### Mean nearest-neighbour distance, minimum optical phonon frequency, transverse speed of sound and elastic constant C33 of crystals of four elements

Listed below are 7 crystals of four elements with their mean nearest-neighbour distance, minimum optical phonon frequency, transverse speed of sound and elastic constant C33, as calculated with SevenNet-l3i5 in SevenNet 0.13.0.

| crystal | mean nearest-neighbour distance (Å) | min. optical phonon at Γ (cm⁻¹) | transverse speed of sound (km/s) | C33 (GPa) |
|---|---|---|---|---|
| Mg2ScGa3O8 (R-3m) | 2.0146 | 117 | 3.8 | 274.85 |
| TiVPb2O6 (P4/mmm) | 2.1251 | -190 | 2.9 | 263.62 |
| YNbGe2O8 (I-4) | 1.8570 | 134 | 3.4 | 238.51 |
| Mg3AlInO6 (R3m) | 1.9651 | 64 | 3.7 | 223.22 |
| GaIn3As2N2 (R3m) | 2.2802 | 20 | 1.9 | 142.54 |
| Zn2Hg3Se2S3 (R3m) | 2.4809 | 21 | 1.6 | 88.96 |
| In3AgP2Te2 (P-4m2) | 2.6824 | 29 | 1.9 | 66.04 |

A higher transverse speed of sound mostly went together with a higher elastic constant C33. Compared with TiVPb2O6, Mg3AlInO6 had a higher transverse speed of sound, 3.7 km/s against 2.9 km/s, but a lower elastic constant C33, 223.22 GPa against 263.62 GPa, contrary to the tendency. The transverse speed of sound ranged from 1.6 km/s for Zn2Hg3Se2S3 to 3.8 km/s for Mg2ScGa3O8. Averaged over the 4 crystals that contain oxygen, the transverse speed of sound was 3.5 km/s, and over the rest 1.8 km/s. Where the table gave a negative phonon frequency, that frequency was imaginary, and the structure was therefore not stable in this form.